We calculate the Young's modulus, band gap and density of 16 crystals that contain cadmium with AM05 in SIESTA 5.4.2 and collect the values in the table below. The formula alone fixes the mean atomic mass, so it is not a calculated result.

| crystal | Young's modulus (GPa) | mean atomic mass (u) | band gap (eV) | density (g/cm³) |
|---|---|---|---|---|
| CdS (wurtzite) | 45.8 | 72 | 1.344 | 4.735 |
| Na2Cd3Te4 (P-43m) | 22.5 | 99 | 1.037 | 4.899 |
| Cd3SeS2 (Imm2) | 46.7 | 80 | 1.004 | 5.154 |
| Cd2NF (R-3m) | 88.3 | 64 | 0.000 | 7.415 |
| ZnCd3Se4 (P-43m) | 47.2 | 90 | 0.842 | 5.594 |
| MgCd2Se3 (P6_3mc) | 40.8 | 81 | 1.178 | 4.735 |
| MgCdO2 (P3m1) | 80.2 | 42 | 0.820 | 4.880 |
| MgCd2Te3 (P6_3mc) | 32.6 | 105 | 1.185 | 5.004 |
| CsRbCd2Br6 (Fm-3m) | 30.9 | 92 | 0.529 | 4.483 |
| Zn2CdHgS4 (Cm) | 59.1 | 72 | 1.025 | 5.273 |
| ZnCdSn2O6 (R3) | 121.5 | 51 | 1.083 | 6.879 |
| CdCuS2 (P3m1) | 41.3 | 60 | 0.000 | 4.792 |
| LiCd (Fd-3m) | 47.5 | 60 | 0.000 | 5.486 |
| SrCd (CsCl type) | 45.0 | 100 | 0.000 | 5.277 |
| Cd2SeS (P-4m2) | 46.0 | 84 | 0.938 | 5.294 |
| Zn3CdO4 (P-43m) | 91.3 | 47 | 0.474 | 6.065 |

Of all entries, ZnCdSn2O6 reaches the highest Young's modulus (121.5 GPa), while Na2Cd3Te4 stays at the lowest (22.5 GPa). In most pairs of crystals, the one with the higher mean atomic mass has the lower Young's modulus. ZnCd3Se4 and CdCuS2 go against this tendency: ZnCd3Se4 has the higher mean atomic mass (90 u against 60 u), yet its Young's modulus is higher (47.2 GPa against 41.3 GPa). Of the crystals, 3 contain oxygen. Their mean Young's modulus is 97.7 GPa, compared with 45.7 GPa for the rest. AM05 usually gives band gaps smaller than the measured values. These results say nothing about whether every crystal here can actually be made. Some are known only from calculations.